Table of maximum gap near the Fermi level and maximum atomic spin moment for point defects in crystals that contain oxygen

In the table I have put together the maximum gap near the Fermi level and maximum atomic spin moment of 9 point defects in crystals that contain oxygen. I calculated every value myself in VASP 6.6.1 at the HSE06 level.

| crystal | crystal structure | defect | max. gap near the Fermi level (eV) | max. spin moment of an atom (μB) |
|---|---|---|---|---|
| CuScO2 | P6_3/mmc | P-doped, cell of 32 atoms | 2.3 | 0.288 |
| SnO2 | Pbcn | Cd-doped, cell of 24 atoms | 1.6 | 0.314 |
| ZrO2 | P2_1/c | Au-doped, cell of 24 atoms | 1.9 | 0.368 |
| AlCuO2 | P6_3/mmc | Se-doped, cell of 32 atoms | 1.1 | 0.438 |
| Li3NbO4 | I-43m | N-doped, cell of 32 atoms | 2.5 | 0.526 |
| Lu2Si2O7 | P4_12_12 | Si vacancy, cell of 43 atoms | 3.1 | 0.693 |
| Ba2LaRuO6 | R-3 | Se-doped, cell of 30 atoms | 1.5 | 2.187 |
| Ta2O5 | Pmmn | 12.5% Mn | 2.1 | 2.857 |
| Y2Si2O7 | C2/m | Fe-doped, cell of 33 atoms | 2.1 | 3.383 |

I also checked whether the maximum atomic spin moment depends on the maximum gap near the Fermi level, but the values in the table show no clear link. At the top of the range for maximum atomic spin moment is Fe-doped Y2Si2O7 with 3.383 μB, and at the bottom is P-doped CuScO2 with 0.288 μB.